The table lists the change in volume per atom and substitution energy of 16 point defects in crystals that contain lead, which we calculate with PET-OMat-S in UPET.

| crystal | crystal structure | defect | change in volume (%) | substitution energy (eV) |
|---|---|---|---|---|
| SiGe2Pb | R3m | Sb-doped, cell of 28 atoms | 2.198 | 0.171 |
| GePbB2O6 | R-3 | Si-doped, cell of 40 atoms | 1.757 | 0.630 |
| MgPbSe2 | R-3m | Sb-doped, cell of 28 atoms | 1.741 | 2.436 |
| SnPb3S4 | Cmmm | Al-doped, cell of 32 atoms | 0.630 | -0.436 |
| Sn2PbSe2S | P3m1 | Sb-doped, cell of 24 atoms | 0.574 | 0.996 |
| SrNb2PbO6 | Fm-3m | Tl-doped, cell of 40 atoms | -0.064 | -0.885 |
| BaSn2PbO6 | I-42m | Sc-doped, cell of 30 atoms | -0.158 | -3.864 |
| Ba2ZrPbO6 | Fm-3m | La-doped, cell of 40 atoms | -0.617 | -1.129 |
| CdSnPb4Te6 | P-3m1 | In-doped, cell of 36 atoms | -0.674 | 0.280 |
| Mg3Pb3SeS5 | P3m1 | In-doped, cell of 48 atoms | -0.723 | 0.369 |
| CdPbTeSe | R3m | As-doped, +3% biaxial strain in the (0001) plane, cell of 28 atoms | -0.872 | 1.149 |
| SnPbSeS | R3m | Ga-doped, cell of 28 atoms | -1.114 | 0.359 |
| Pb3SeS2 | P-3m1 | In-doped, cell of 24 atoms | -1.153 | 0.515 |
| PbSe | rock salt | Nb-doped, cell of 54 atoms | -1.370 | 1.069 |
| Ba5Al5Pb | P-6m2 | La-doped, cell of 33 atoms | -1.771 | -0.103 |
| PbO2 | Pbcn | Al-doped, cell of 24 atoms | -4.716 | -3.276 |

No consistent trend links the change in volume per atom to the substitution energy among the crystals listed. With 2.198 %, Sb-doped SiGe2Pb tops the table in change in volume per atom, and Al-doped PbO2 comes last with -4.716 %. Each defect is neutral, and its energy refers to exchange of atoms with the pure elements.